Table of minimum direct gaps for crystals that contain germanium

Calculations with PBEsol in GPAW 26.7.0 gave the minimum direct gaps shown below for 10 crystals that contain germanium. The crystal structures were relaxed beforehand with a different method, LDA. No calculation is needed for the mean atomic mass, which follows from the formula.

| crystal | structure | mean atomic mass (u) | minimum direct gap (eV) |
|---|---|---|---|
| Si3GeO8 | R3m | 24 | 4.91 |
| Mg2TiGeO6 | R3 | 27 | 3.44 |
| Ge2SiN4 | P2_1/m | 33 | 3.16 |
| GeO2 | P3_221 | 35 | 3.58 |
| ZrTiGe2O6 | P4/mmm | 38 | 1.42 |
| Zr2GeO6 | Immm | 39 | 1.06 |
| KGe3P3 | Pmc2_1 | 50 | 1.37 |
| HfGeSn2O8 | Cmm2 | 51 | 2.02 |
| CsGe3P3 | Pmc2_1 | 63 | 1.27 |
| Cs2Ge2Br3Cl3 | Cm | 76 | 0.26 |

Of all entries, Si3GeO8 has the largest minimum direct gap (4.91 eV). The smallest belongs to Cs2Ge2Br3Cl3 (0.26 eV). Most crystals with a higher mean atomic mass show a smaller minimum direct gap. HfGeSn2O8 departs from the tendency relative to Zr2GeO6: a higher mean atomic mass (51 u against 39 u) with a larger minimum direct gap (2.02 eV against 1.06 eV).

Some of these crystals exist only on paper, and calculations of this kind do not show which ones can be made.